**Calculated maximum atomic spin moment and maximum gap near the Fermi level of point defects in crystals that contain aluminium**

The table below lists the maximum atomic spin moment and maximum gap near the Fermi level of 7 point defects in crystals that contain aluminium, all calculated with PBE+D3(BJ) in Quantum ESPRESSO. All calculations start from crystal structures that were first relaxed with PBEsol.

```
crystal    crystal structure                                      defect  max. spin moment of an atom (μB)  max. gap near the Fermi level (eV)
Al2O3                   C2/m                   N-doped, cell of 30 atoms                              0.55                                2.80
Al2SeS                     –  Al-on-Se antisite, sheet, cell of 36 atoms                              0.07                                0.97
Al5GaN6                 P31m            N interstitial, cell of 37 atoms                              0.29                                1.69
AlGaP2Se8                 C2                                    12.5% Cl                              0.14                                0.94
AlGa2InO6                 R3                In vacancy, cell of 39 atoms                              0.42                                2.54
LiAlO2                  R-3m            H interstitial, cell of 29 atoms                              0.45                                2.80
AlGaIn2O6              P-6m2                                      25% Mg                              0.29                                1.68
```

Averaged over the 4 crystals that contain oxygen, the maximum gap near the Fermi level is 2.46 eV, while the remaining crystals average 1.20 eV. On the whole, the maximum atomic spin moment is larger where the maximum gap near the Fermi level is larger, although the trend is not strict. Among the departures from this tendency is the Al-on-Se antisite in Al2SeS. Its maximum gap near the Fermi level of 0.97 eV exceeds the 0.94 eV of AlGaP2Se8 with 12.5% Cl, whereas its maximum atomic spin moment (0.07 μB) is smaller than the 0.14 μB found for AlGaP2Se8 with 12.5% Cl.